### Calculated band gap and formation energy of crystals that contain nitrogen

We report the band gap and formation energy of 6 crystals that contain nitrogen, calculated at the PBEsol level with ABINIT 10.8.3. The formula alone determines the mean atomic mass listed in the table.

```json
[
  {"crystal": "GaIn4BN6 (P3)", "band gap (eV)": 0.320, "mean atomic mass (u)": 52, "formation energy (eV/atom)": -0.14},
  {"crystal": "ZrMo5N6 (P-3m1)", "band gap (eV)": 0.000, "mean atomic mass (u)": 55, "formation energy (eV/atom)": -0.55},
  {"crystal": "ScInN2 (P-6m2)", "band gap (eV)": 0.292, "mean atomic mass (u)": 47, "formation energy (eV/atom)": -0.89},
  {"crystal": "HfWN2 (P3m1)", "band gap (eV)": 0.000, "mean atomic mass (u)": 98, "formation energy (eV/atom)": -0.77},
  {"crystal": "TaMo2N3 (P-62m)", "band gap (eV)": 0.000, "mean atomic mass (u)": 69, "formation energy (eV/atom)": -0.82},
  {"crystal": "LiNO3 (R-3c)", "band gap (eV)": 3.030, "mean atomic mass (u)": 14, "formation energy (eV/atom)": -1.06}
]
```

Crystals with a higher mean atomic mass tend to have a smaller band gap. This does not hold for GaIn4BN6 and ScInN2: GaIn4BN6 has the higher mean atomic mass (52 u against 47 u), but its band gap is larger (0.320 eV against 0.292 eV).